# Density, mean nearest-neighbour distance and minimum direct gap calculated for crystals that contain silicon

The table lists the density, mean nearest-neighbour distance and minimum direct gap of 9 crystals that contain silicon, as calculated with r2SCAN+rVV10 in the unnamed plane-wave code.

```
crystal      structure  density (g/cm³)  mean nearest-neighbour distance (Å)  minimum direct gap (eV)
SiO2            P6_222              2.5                                 1.61                    6.387
Cu2SiS3         Cmc2_1              4.0                                 2.17                    1.749
SiGe              P3m1              3.9                                 2.38                    1.159
MgSiGe2O5         P3m1              4.0                                 1.90                    0.440
Si3SnO8           P3m1              2.4                                 1.63                    3.854
SiGeSn2O8         Cmmm              6.3                                 1.85                    2.368
HfSi5C6           P3m1              4.8                                 1.91                    1.568
SiGe       zinc blende              4.0                                 2.40                    2.225
SiGeO4          P6_3mc              2.4                                 1.62                    5.062
```

Crystals with a larger minimum direct gap tend to have a smaller mean nearest-neighbour distance. This tendency is not followed by SiGe (zinc blende) and MgSiGe2O5. Although SiGe (zinc blende) has the larger minimum direct gap (2.225 eV against 0.440 eV), its mean nearest-neighbour distance is larger (2.40 Å against 1.90 Å). For the 5 crystals that contain oxygen, the minimum direct gap averages 3.622 eV, whereas the remaining crystals average 1.675 eV. Among the crystals listed, SiO2 has the largest minimum direct gap, at 6.387 eV, and MgSiGe2O5 the smallest, at 0.440 eV.